Point defects in crystals that contain tellurium compared by outward shift of the neighbours, defect formation energy and maximum shift of a host atom

For 14 point defects in crystals that contain tellurium, we calculated the outward shift of the neighbours, defect formation energy and maximum shift of a host atom with rev-vdW-DF2 in VASP 6.6.1, and the results are listed in the table.

| crystal | crystal structure | defect | mean outward shift of neighbours (Å) | defect formation energy (eV) | max. shift of a host atom (Å) |
|---|---|---|---|---|---|
| Ge3SnTe2Se2 | R3m | Ge-on-Te antisite (3-fold site), cell of 32 atoms | −0.30 | 1.33 | 0.303 |
| In2TeSe | P3m1 | Se vacancy (site 1 of 2), cell of 31 atoms | −0.26 | 2.44 | 0.259 |
| WMoTeSe3 | P3m1 | Mo-on-Te antisite (next to 3 W), cell of 36 atoms | −0.17 | 3.59 | 0.189 |
| WMoTe4 | Pmma | Te vacancy (next to 2 Mo and 1 W), cell of 23 atoms | −0.11 | 2.89 | 0.147 |
| W3MoTe4S4 | P3m1 | Te vacancy (site 3 of 4), cell of 35 atoms | −0.09 | 2.08 | 0.106 |
| Mo2Te2SeS | P3m1 | Te vacancy (site 2 of 2), cell of 23 atoms | −0.07 | 2.34 | 0.092 |
| TaWTe4 | P-6m2 | W vacancy, cell of 23 atoms | −0.06 | 2.24 | 0.151 |
| GeBiSbTe4 | R3m | Sb-on-Bi antisite, cell of 28 atoms | −0.04 | 0.20 | 0.100 |
| WMoTe2Se2 | P3m1 | Se vacancy (next to 3 Mo), cell of 23 atoms | −0.04 | 3.29 | 0.049 |
| MoTeSe | P3m1 | Te vacancy (site 1 of 4), cell of 35 atoms | −0.03 | 2.46 | 0.037 |
| ScGe2SbTe5 | P3m1 | Te-on-Sb antisite, cell of 36 atoms | 0.06 | 1.11 | 0.106 |
| GaGe2SbTe5 | P3m1 | Te vacancy (next to 3 Ga and 3 Ge), cell of 35 atoms | 0.12 | 1.24 | 0.169 |
| GeBi2Te4 | R-3m | Bi-on-Ge antisite, cell of 28 atoms | 0.12 | 0.29 | 0.194 |
| TaWTeS3 | P3m1 | Te-on-W antisite, cell of 24 atoms | 0.22 | 4.10 | 0.292 |

If you look for a link between defect formation energy and outward shift of the neighbours in these data, you will not find a clear one. The Se vacancy in In2TeSe and the Te vacancy in MoTeSe have nearly the same defect formation energy, 2.44 eV and 2.46 eV, but clearly different outward shifts of the neighbours: −0.26 Å and −0.03 Å. If we sort the table by outward shift of the neighbours, the Te-on-W antisite in TaWTeS3 comes out on top with 0.22 Å and the Ge-on-Te antisite in Ge3SnTe2Se2 at the bottom with −0.30 Å. Among the crystals that contain selenium, of which there are 6, the outward shift of the neighbours averages −0.14 Å. The rest of the table averages 0.03 Å.

The defects are neutral, and their energies are for atoms exchanged with the pure elements.